Calculated mean nearest-neighbour distance, elastic constant C12 and elastic constant C44 of crystals of space group R-3m

The table lists the mean nearest-neighbour distance, elastic constant C12 and elastic constant C44 of 17 crystals of space group R-3m, as calculated with SevenNet-l3i5 in SevenNet 0.13.0.

| crystal | mean nearest-neighbour distance (Å) | C12 (GPa) | C44 (GPa) |
|---|---|---|---|
| NbCrN2 | 2.0854 | 187.9 | 75 |
| ScAlSiO | 2.1236 | 90.4 | 62 |
| Hf4TiN5 | 2.2367 | 176.4 | 143 |
| Hf8C5 | 2.2727 | 109.5 | 80 |
| Zr4HfN5 | 2.2797 | 159.5 | 146 |
| Co2Ni2RuSi10 | 2.3058 | 146.0 | 31 |
| NiRuSi4 | 2.3632 | 144.7 | 9 |
| Hf5Al2C3 | 2.4155 | 100.6 | 73 |
| Al4CoAg | 2.4183 | 89.2 | 25 |
| SrSnF4 | 2.5195 | 50.6 | 29 |
| Ni3Au | 2.5242 | 147.1 | 53 |
| Co6HgSn | 2.5545 | 166.9 | 25 |
| Al2Cu3Ru3 | 2.5706 | 140.7 | 19 |
| Zn2AuPtGe2 | 2.6130 | 77.8 | 5 |
| Sn2SeS3 | 2.6299 | 19.0 | 17 |
| Mg2Cu3Au | 2.6592 | 75.0 | 27 |
| InCuSe2 | 2.7045 | 62.6 | 9 |

For InCuSe2 a mean nearest-neighbour distance of 2.7045 Å was obtained, the largest in the set, and for NbCrN2 one of 2.0854 Å, the smallest. Crystals with a larger mean nearest-neighbour distance tend to have a lower elastic constant C44. Against the trend, a larger mean nearest-neighbour distance is found for Mg2Cu3Au than for NiRuSi4 (2.6592 Å and 2.3632 Å), whereas the elastic constant C44 of Mg2Cu3Au is higher: 27 GPa, compared with 9 GPa. Zr4HfN5 and NbCrN2 also depart from the tendency. Although a larger mean nearest-neighbour distance is obtained for Zr4HfN5 (2.2797 Å, compared with 2.0854 Å for NbCrN2), its elastic constant C44 of 146 GPa is higher than the 75 GPa found for NbCrN2. The mean nearest-neighbour distance of Hf8C5, 2.2727 Å, is close to that of Zr4HfN5, 2.2797 Å. The elastic constant C44, however, is 80 GPa for Hf8C5 and 146 GPa for Zr4HfN5.